Crystals of space group Pm-3m that contain fluorine: density, Poisson's ratio and Young's modulus

Here we compare density, Poisson's ratio and Young's modulus for 17 crystals of space group Pm-3m that contain fluorine. The values come from calculations with PBEsol, run in Quantum ESPRESSO.

| crystal | density (g/cm³) | Poisson's ratio | Young's modulus (GPa) |
|---|---|---|---|
| K3SeF | 2.76 | 0.24 | 39.4 |
| Rb4ClF3 | 3.42 | 0.28 | 29.9 |
| K3NaF4 | 2.59 | 0.27 | 50.6 |
| Cs3NaF4 | 4.28 | 0.31 | 31.0 |
| Cs4ClF3 | 4.16 | 0.31 | 23.0 |
| CsK3F4 | 3.22 | 0.29 | 38.4 |
| Rb3KF4 | 3.63 | 0.28 | 39.0 |
| Ba3PbF8 | 5.65 | 0.33 | 66.3 |
| Na4ClF3 | 2.46 | 0.24 | 57.6 |
| KLi3F4 | 2.31 | 0.26 | 74.1 |
| K4BrF3 | 2.51 | 0.27 | 33.0 |
| Na4IF3 | 2.88 | 0.26 | 39.0 |
| Na4Cl3F | 2.23 | 0.25 | 42.2 |
| Cs3LiF4 | 4.19 | 0.31 | 31.1 |
| HgPb3F8 | 8.30 | 0.38 | 60.0 |
| CsNa3F4 | 3.21 | 0.29 | 43.8 |
| K4ClF3 | 2.31 | 0.27 | 36.9 |

Compare the two ends. HgPb3F8 shows the highest density, 8.30 g/cm³. Na4Cl3F shows the lowest density, 2.23 g/cm³. In most cases, the density is higher when the Poisson's ratio is higher. This is a tendency, not a law. Take K4ClF3 and K3SeF. K4ClF3 has the higher Poisson's ratio, 0.27 against 0.24. But its density is lower, 2.31 g/cm³ against 2.76 g/cm³. Look also at K4BrF3 and Na4IF3. With 0.27, K4BrF3 has the higher Poisson's ratio of the two, while Na4IF3 has 0.26. In density, though, K4BrF3 comes out lower, with 2.51 g/cm³ against 2.88 g/cm³ for Na4IF3. Replace one element by the next one down its group: Na4ClF3 2.46 g/cm³, K4ClF3 2.31 g/cm³, Rb4ClF3 3.42 g/cm³, Cs4ClF3 4.16 g/cm³. The density follows no single direction.